# Table of maximum atomic spin moment and degree of spin polarisation near the Fermi level for crystals that contain platinum

The table lists the maximum atomic spin moment and degree of spin polarisation near the Fermi level of 11 crystals that contain platinum, as calculated with PBE in VASP.

| crystal | max. spin moment of an atom (μB) | degree of spin polarisation (%) |
|---|---|---|
| Mn5Pt2Re (P4/mmm) | 3.139 | 6.00 |
| Mn3Fe3Pt2 (P-4m2) | 3.304 | 18.11 |
| Al4CoNi2Pt (I4/mmm) | 0.823 | 21.05 |
| NiAu2Pd2Pt3 (Fmm2) | 0.834 | 41.51 |
| Mn2Fe3Ni4Pt (P4mm) | 3.432 | 47.60 |
| MnFeCoPt (P4mm) | 3.515 | 56.03 |
| Al2Co2Pt (I4/mmm) | 1.276 | 60.06 |
| Fe4CoPt3 (I4/mmm) | 2.834 | 60.62 |
| Fe2Co3Pt (Cmmm) | 2.790 | 66.15 |
| CoNiPdPt (Pmmm) | 1.976 | 70.60 |
| FeNi4Pt2 (R-3m) | 2.874 | 71.85 |

The degree of spin polarisation near the Fermi level shows no clear dependence on the maximum atomic spin moment among these crystals. With 3.515 μB, the maximum atomic spin moment of MnFeCoPt is the largest in the table. That of Al4CoNi2Pt, 0.823 μB, is the smallest. A mean maximum atomic spin moment of 3.125 μB is found for the 6 crystals that contain iron. The others average 1.610 μB.